## Density of states near the Fermi level, density and mean nearest-neighbour distance for a set of crystals that contain nickel

For 18 crystals that contain nickel, we calculated density of states near the Fermi level, density and mean nearest-neighbour distance with PBE, using GPAW. The results are given in the following table. The mean atomic mass listed in the table is not a calculated result. It follows directly from the chemical formula.

```json
[
  {"crystal": "AlNi3C", "structure": "Pm-3m", "DOS within 0.2 eV of the Fermi level (states/eV per atom)": 0.426, "density (g/cm³)": 6.65, "mean nearest-neighbour distance (Å)": 2.04, "mean atomic mass (u)": 43.0},
  {"crystal": "Al3CoNiRu", "structure": "P4mm", "DOS within 0.2 eV of the Fermi level (states/eV per atom)": 0.417, "density (g/cm³)": 6.62, "mean nearest-neighbour distance (Å)": 2.52, "mean atomic mass (u)": 49.9},
  {"crystal": "AlNiRhIr", "structure": "R3m", "DOS within 0.2 eV of the Fermi level (states/eV per atom)": 1.352, "density (g/cm³)": 11.65, "mean nearest-neighbour distance (Å)": 2.48, "mean atomic mass (u)": 95.2},
  {"crystal": "Mn2CoNi", "structure": "P4/mmm", "DOS within 0.2 eV of the Fermi level (states/eV per atom)": 0.779, "density (g/cm³)": 7.77, "mean nearest-neighbour distance (Å)": 2.50, "mean atomic mass (u)": 56.9},
  {"crystal": "NiPdSiGe", "structure": "Pmm2", "DOS within 0.2 eV of the Fermi level (states/eV per atom)": 0.314, "density (g/cm³)": 7.87, "mean nearest-neighbour distance (Å)": 2.39, "mean atomic mass (u)": 66.5},
  {"crystal": "Ni2RuSn", "structure": "Heusler", "DOS within 0.2 eV of the Fermi level (states/eV per atom)": 1.306, "density (g/cm³)": 10.11, "mean nearest-neighbour distance (Å)": 2.62, "mean atomic mass (u)": 84.3},
  {"crystal": "NiGe", "structure": "P2_13", "DOS within 0.2 eV of the Fermi level (states/eV per atom)": 0.425, "density (g/cm³)": 8.24, "mean nearest-neighbour distance (Å)": 2.47, "mean atomic mass (u)": 65.7},
  {"crystal": "NiSb", "structure": "NiAs type", "DOS within 0.2 eV of the Fermi level (states/eV per atom)": 0.545, "density (g/cm³)": 8.54, "mean nearest-neighbour distance (Å)": 2.60, "mean atomic mass (u)": 90.2},
  {"crystal": "Ni3N", "structure": "P6_322", "DOS within 0.2 eV of the Fermi level (states/eV per atom)": 0.598, "density (g/cm³)": 7.96, "mean nearest-neighbour distance (Å)": 1.88, "mean atomic mass (u)": 47.5},
  {"crystal": "NiAg2Sn", "structure": "Heusler", "DOS within 0.2 eV of the Fermi level (states/eV per atom)": 0.542, "density (g/cm³)": 9.44, "mean nearest-neighbour distance (Å)": 2.82, "mean atomic mass (u)": 98.3},
  {"crystal": "HfAlNi", "structure": "P-62m", "DOS within 0.2 eV of the Fermi level (states/eV per atom)": 0.425, "density (g/cm³)": 9.27, "mean nearest-neighbour distance (Å)": 2.57, "mean atomic mass (u)": 88.1},
  {"crystal": "MnGaNiPt", "structure": "F-43m", "DOS within 0.2 eV of the Fermi level (states/eV per atom)": 0.623, "density (g/cm³)": 11.39, "mean nearest-neighbour distance (Å)": 2.62, "mean atomic mass (u)": 94.6},
  {"crystal": "CoNiPtSi6", "structure": "I4mm", "DOS within 0.2 eV of the Fermi level (states/eV per atom)": 0.167, "density (g/cm³)": 6.28, "mean nearest-neighbour distance (Å)": 2.36, "mean atomic mass (u)": 53.5},
  {"crystal": "NiCuAgSn", "structure": "Pmm2", "DOS within 0.2 eV of the Fermi level (states/eV per atom)": 0.432, "density (g/cm³)": 9.29, "mean nearest-neighbour distance (Å)": 2.68, "mean atomic mass (u)": 87.2},
  {"crystal": "Ni2BrN", "structure": "P3m1", "DOS within 0.2 eV of the Fermi level (states/eV per atom)": 1.009, "density (g/cm³)": 6.03, "mean nearest-neighbour distance (Å)": 1.99, "mean atomic mass (u)": 52.8},
  {"crystal": "HfNiIr2Si4", "structure": "Pm", "DOS within 0.2 eV of the Fermi level (states/eV per atom)": 0.516, "density (g/cm³)": 10.29, "mean nearest-neighbour distance (Å)": 2.39, "mean atomic mass (u)": 91.7},
  {"crystal": "Al5Co4Ni", "structure": "P4/m", "DOS within 0.2 eV of the Fermi level (states/eV per atom)": 0.551, "density (g/cm³)": 6.05, "mean nearest-neighbour distance (Å)": 2.48, "mean atomic mass (u)": 42.9},
  {"crystal": "TiNiSiGe", "structure": "Pmn2_1", "DOS within 0.2 eV of the Fermi level (states/eV per atom)": 0.340, "density (g/cm³)": 6.16, "mean nearest-neighbour distance (Å)": 2.43, "mean atomic mass (u)": 51.8}
]
```

When the crystals are compared pairwise, the one with the higher mean atomic mass mostly has the higher density too. An exception is found in CoNiPtSi6 and Ni3N. The mean atomic mass is 53.5 u for CoNiPtSi6 and 47.5 u for Ni3N, so CoNiPtSi6 has the higher mean atomic mass, while its density, 6.28 g/cm³, is lower than that of Ni3N, 7.96 g/cm³. Although the atoms of CoNiPtSi6 are heavier than those of Ni3N, CoNiPtSi6 is the less dense of the two. This follows from the volume per atom, which is 14.15 Å³ for CoNiPtSi6 and 9.92 Å³ for Ni3N. Since density is mean atomic mass over volume per atom, the larger volume outweighs the heavier atoms. A further exception appears for Ni2BrN and AlNi3C. Here Ni2BrN has a higher mean atomic mass, 52.8 u compared with 43.0 u, but a density that is lower, 6.03 g/cm³ compared with 6.65 g/cm³. Since density equals mean atomic mass over volume per atom, Ni2BrN can be less dense than AlNi3C despite its heavier atoms. This is the case here, because each atom of Ni2BrN occupies 14.56 Å³ against 10.75 Å³ for AlNi3C. Among the entries, 4 contain cobalt. Their mean density is 6.68 g/cm³, compared with 8.78 g/cm³ for the rest. The highest density in the table belongs to AlNiRhIr, at 11.65 g/cm³, and the lowest to Ni2BrN, at 6.03 g/cm³.